We calculated the Fermi velocity and volume per atom for 15 crystals that contain rhodium and collected the results in the table below. The method was r2SCAN, and the program was VASP. Unlike the other columns, the mean atomic mass needed no calculation. We worked it out from the formula.

```
crystal               mean Fermi velocity (×10⁵ m/s)  mean atomic mass (u)  volume per atom (Å³)
Li2GaRh (F-43m)                                 8.20                 46.63                13.143
Ti3Rh (Cu3Au type)                              2.57                 61.63                15.938
LiRh2As (Heusler)                               3.04                 71.92                12.731
AlAgRhRu (F-43m)                                3.11                 84.71                14.450
RhGe (wurtzite)                                 6.81                 87.77                20.407
RhGe (zinc blende)                              8.84                 87.77                20.299
Rh2As (antifluorite)                            8.14                 93.58                15.395
ZrRh2Sn (Heusler)                               3.11                103.94                17.090
CoCuRhIr (P3m1)                                 4.99                104.40                12.960
TaRh3 (Cu3Au type)                              5.55                122.42                14.492
AuRh3 (Cmmm)                                    3.25                126.43                14.675
Rh2IrSn (I4/mmm)                                2.28                129.19                15.286
RhW (Pmma)                                      5.41                143.38                14.684
RhW (P4/mmm)                                    7.93                143.38                14.554
PtRh (R-3m)                                     4.36                149.00                14.561
```

Of all the crystals, RhGe (wurtzite) had the largest volume per atom (20.407 Å³), while LiRh2As had the smallest (12.731 Å³). We looked for a trend between the Fermi velocity and the volume per atom and did not find one in this table.